Data on films that contain oxygen: minimum direct gap, surface energy, electron affinity and ionisation energy

Calculations with r2SCAN+rVV10 in the unnamed plane-wave code gave the minimum direct gap, surface energy, electron affinity and ionisation energy listed here for 12 films that contain oxygen.

| crystal | crystal structure | film | minimum direct gap (eV) | surface energy (J/m²) | electron affinity (eV) | ionisation energy (eV) |
|---|---|---|---|---|---|---|
| Y2ZnNiO6(11-20) | R-3 | 8.1 Å | 0.73 | 1.6 | 5.90 | 6.6 |
| WO3(100) | P4/ncc | 13.1 Å | 1.46 | 1.1 | 7.54 | 9.0 |
| SrNiO3(10-10) | P6_3mc | 13.9 Å | 1.82 | 0.9 | 2.89 | 4.5 |
| SrW2O6(010) | C2/m | 8.8 Å | 2.00 | 1.2 | 4.23 | 6.2 |
| NbVO5(010) | Cm | 7.4 Å | 2.38 | 0.6 | 4.99 | 7.3 |
| Ti3Pb2O8(110) | C2/m | 16.0 Å | 2.43 | 0.8 | 3.13 | 5.4 |
| TiO2(110) | rutile | 6.4 Å | 2.82 | 0.7 | 5.02 | 7.8 |
| Ba3Sc2O6(101) | I4/mmm | 12.1 Å | 2.83 | 1.0 | 1.58 | 4.4 |
| Y2O3(0001) | R-3c | 7.6 Å | 3.55 | 1.7 | 1.05 | 4.3 |
| KLaTi2O6(100) | I-42m | 5.5 Å | 3.57 | 1.1 | 1.79 | 5.3 |
| HfO2(010) | Pnma | 8.2 Å | 4.44 | 1.9 | 2.94 | 7.3 |
| LiNbO3(0001) | R-3 | 4.7 Å | 4.55 | 0.5 | 2.37 | 6.9 |

Where the electron affinity is larger, the minimum direct gap is mostly smaller. TiO2(110) departs from this pattern relative to SrNiO3(10-10). Its electron affinity is larger, 5.02 eV against 2.89 eV, while its minimum direct gap is larger, 2.82 eV against 1.82 eV. The electron affinity hardly differs between SrNiO3(10-10) (2.89 eV) and HfO2(010) (2.94 eV), while the minimum direct gap does: 1.82 eV against 4.44 eV. The largest minimum direct gap in the table belongs to LiNbO3(0001), at 4.55 eV, and the smallest to Y2ZnNiO6(11-20), at 0.73 eV.